Point defects in crystals that contain sulfur: distance to the site's neighbours and substitution energy

This table records the distance to the site's neighbours and substitution energy calculated for 10 point defects in crystals that contain sulfur. VASP was used with r2SCAN throughout.

```
crystal,crystal structure,defect,mean distance to neighbours (Å),substitution energy (eV)
Hf2S,P6_3/mmc,"Nb-doped, cell of 24 atoms",2.56,1.00
MoSn3S8,R-3m,"Sb-doped, cell of 24 atoms",2.62,0.30
Cd2HgTeS2,P3m1,"P-doped, cell of 24 atoms",2.48,1.45
Cu2HgSnS4,I-42m,"Ge-doped, cell of 32 atoms",2.27,0.12
Hg2SeS,P3m1,"I-doped, cell of 36 atoms",3.09,0.10
MgCdS2,R-3m,"In-doped, cell of 28 atoms",2.72,0.77
Zn2BeCd3S6,P3m1,"Bi-doped, cell of 36 atoms",2.74,2.85
ZnS,P6_3mc,"Sc-doped, cell of 36 atoms",2.49,-0.51
Cd6Se5S,R3,"Au-doped, cell of 24 atoms",2.58,2.45
Cd3Se2S,R3,"P-doped, cell of 24 atoms",2.51,2.47
```

In this set of crystals, the substitution energy gave no clear indication of the distance to the site's neighbours.

The defects carried no charge. Their energies referred to exchange of atoms with the pure elements.